# Films that contain silicon and their work function and density of states near the Fermi level

We calculated the work function and density of states near the Fermi level of 8 films that contain silicon with PBEsol. The runs were done in GPAW with local orbitals. The table shows the results.

```
crystal          crystal structure                     film  work function (eV)  DOS within 0.2 eV of the Fermi level (states/eV per atom)
TiTaSi2Ge2(110)               F222                    4.2 Å                3.90                                                      0.585
Ti2SiGe(010)                  C2/m                    7.3 Å                4.04                                                      0.820
TiNbSiGe(100)                    –   7 Å, Nb at the surface                4.25                                                      0.710
Ti2Si3Ge(100)                   C2                    6.3 Å                4.30                                                      0.633
NbSiAs(100)                 P4/nmm                   13.9 Å                4.53                                                      0.360
TiPdSi2(100)                Pmn2_1                    7.8 Å                4.53                                                      0.459
TiPt4Si2Ge(100)                  –  10 Å, Ti at the surface                4.57                                                      0.464
PdSi(001)                     Pnma                   15.2 Å                4.72                                                      0.366
```

- The work function is largest for PdSi(001) (4.72 eV) and smallest for TiTaSi2Ge2(110) (3.90 eV).
- Crystals with a larger work function mostly have a lower density of states near the Fermi level.
- One exception is TiNbSiGe(100). It has a larger work function than TiTaSi2Ge2(110) (4.25 eV against 3.90 eV), but a higher density of states near the Fermi level (0.710 states/eV per atom against 0.585 states/eV per atom).
- The 5 crystals that contain germanium have a mean work function of 4.21 eV. The others have a mean of 4.59 eV.